Below are substitution energy, change in volume per atom and distance to the site's neighbours of 11 indium-doped crystals that contain sulfur. We calculated them with the unnamed plane-wave code at the r2SCAN level.

```
crystal,crystal structure,defect,substitution energy (eV),change in volume (%),mean distance to neighbours (Å)
Mg2Zn3S5,R3m,"In-doped, cell of 40 atoms",3.23,1.4,2.61
MgS,P6_3mc,"In-doped, cell of 32 atoms",3.14,1.9,2.65
MgZn2S3,R3m,"In-doped, cell of 48 atoms",1.93,1.9,2.62
Mg2Zn4Te3S3,Cm,"In-doped, cell of 36 atoms",1.71,2.4,2.69
Zn2Cd2SeS3,R3m,"In-doped, cell of 32 atoms",1.21,1.2,2.56
CdS,R3m,"In-doped, −0.75% biaxial strain in the (111) plane, cell of 32 atoms",0.97,0.8,2.52
Zn5CdTe5S,P3m1,"In-doped, cell of 48 atoms",0.95,0.6,2.87
GeS2,I-42d,"In-doped, cell of 48 atoms",0.81,0.5,2.46
Pb6Te2Se3S,P3m1,"In-doped, cell of 36 atoms",0.66,-0.8,3.01
TiSnS4,Imma,"In-doped, cell of 36 atoms",0.20,0.2,2.63
GaCuHg2S4,I-4,"In-doped, cell of 32 atoms",-0.27,1.0,2.52
```

A higher substitution energy mostly goes with a larger change in volume per atom here. In-doped Mg2Zn3S5 and In-doped Mg2Zn4Te3S3 go against this tendency. In-doped Mg2Zn3S5 has the higher substitution energy (3.23 eV against 1.71 eV), but its change in volume per atom is smaller (1.4 % against 2.4 %). Of all entries, In-doped Mg2Zn3S5 has the highest substitution energy, 3.23 eV. In-doped GaCuHg2S4 has the lowest one, -0.27 eV.

No charged defects are considered. Each energy is for atoms exchanged with the pure elements.